Crystals that contain indium compared by volume per atom, formation energy and band gap

This brief covers 18 crystals that contain indium. For each, it gives volume per atom, formation energy and band gap. The values come from MS2 calculations run in VASP.

```
crystal            structure  volume per atom (Å³)  formation energy (eV/atom)  band gap (eV)
AlInO3      cubic perovskite                 9.828                       -2.06            0.0
YAlInN3                 C2/m                12.073                       -0.80            1.7
NbInO4                  P2/c                12.088                       -2.43            3.6
TaNbIn2O8                 P2                12.105                       -2.46            3.7
Y2AlInN4               I-4m2                12.745                       -1.05            1.7
Y2ScInN4               I-4m2                13.352                       -1.35            1.0
InPd6Sn                Fm-3m                15.666                       -0.53            0.0
AlInAsN                  R3m                17.152                       -0.45            0.0
Nb6InSn                 Pm-3                18.367                       -0.16            0.0
GaInAsN                  R3m                18.811                        0.21            0.0
In2Pt           antifluorite                21.443                       -0.51            0.0
GaInSb2                 C222                24.589                        0.00            0.0
AlIn2As3               I-4m2                26.334                       -0.34            0.7
MgInBi                P4/nmm                27.677                       -0.10            0.0
In4SbP3                P-43m                27.768                       -0.14            0.3
In4BiP3                P-43m                28.400                       -0.07            0.0
Al2InSb2As              P3m1                28.798                       -0.21            0.2
AlIn3Sb4               P-43m                33.170                       -0.11            0.5
```

The volume per atom and the formation energy tend to rise together. Crystals with a larger volume per atom mostly have a higher formation energy. Not every pair fits. For Al2InSb2As, the volume per atom is 28.798 Å³, larger than the 18.811 Å³ of GaInAsN. Its formation energy of -0.21 eV/atom is lower than the 0.21 eV/atom of GaInAsN. At the top of the volume per atom range is AlIn3Sb4, with 33.170 Å³. At the bottom is AlInO3, with 9.828 Å³. A mean volume per atom of 28.581 Å³ holds for the 4 crystals that contain antimony. The remaining ones average 17.574 Å³. By volume per atom, YAlInN3 and NbInO4 are almost equal, at 12.073 Å³ and 12.088 Å³. By formation energy, they are not, at -0.80 eV/atom and -2.43 eV/atom.